Computed maximum atomic spin moment and maximum gap near the Fermi level for a set of point defects in crystals that contain aluminium

This step of the workflow collects the maximum atomic spin moment and maximum gap near the Fermi level of 17 point defects in crystals that contain aluminium, each calculated with PBE+D3(BJ) using CP2K. Before these calculations, the structures had been relaxed with a different method, PBEsol.

| crystal | crystal structure | defect | max. spin moment of an atom (μB) | max. gap near the Fermi level (eV) |
|---|---|---|---|---|
| Al2GaIn3N6 | Cm | C-doped, cell of 48 atoms | 0.410 | 0.315 |
| K2AlF5 | P4/mmm | Hg-doped, cell of 32 atoms | 0.260 | 3.645 |
| Al2O3 | R-3c | Ge-doped, cell of 40 atoms | 0.776 | 3.417 |
| Al2SbAs | P-4m2 | H interstitial, cell of 33 atoms | 0.363 | 0.609 |
| LiAlS2 | R3m | Al vacancy, cell of 27 atoms | 0.448 | 1.222 |
| AlP | I-4m2 | P vacancy, −2% biaxial strain in the (001) plane, cell of 31 atoms | 0.160 | 0.343 |
| GaAlP2 | P3m1 | Al vacancy, cell of 35 atoms | 0.436 | 1.395 |
| Al3GaO6 | R3 | N-doped, cell of 40 atoms | 0.848 | 3.076 |
| AlGaO3 | Cc | N-doped, cell of 40 atoms | 0.941 | 2.111 |
| GaAlN2 | Pmc2_1 | Hg-doped, cell of 32 atoms | 0.279 | 2.260 |
| InAlN2 | I-42d | In vacancy, cell of 31 atoms | 0.262 | 0.295 |
| Al2Ga2InN5 | Cm | 10% C | 0.424 | 1.431 |
| Al3InO6 | R3 | Pb-doped, cell of 40 atoms | 0.435 | 1.703 |
| AlGa2InO6 | R3 | Cd-doped, cell of 40 atoms | 0.123 | 2.477 |
| AlGaIn2O6 | R3 | Hg-doped, cell of 40 atoms | 0.120 | 1.284 |
| AlIn3As3P | P3m1 | In vacancy (site 1 of 3), cell of 31 atoms | 0.603 | 0.317 |
| Al2Se3 | Cc | As-doped, cell of 30 atoms | 0.805 | 0.894 |

The maximum atomic spin moment ranges from 0.120 μB for Hg-doped AlGaIn2O6 to 0.941 μB for N-doped AlGaO3. The values in the table do not show any clear tendency linking the maximum gap near the Fermi level with the maximum atomic spin moment.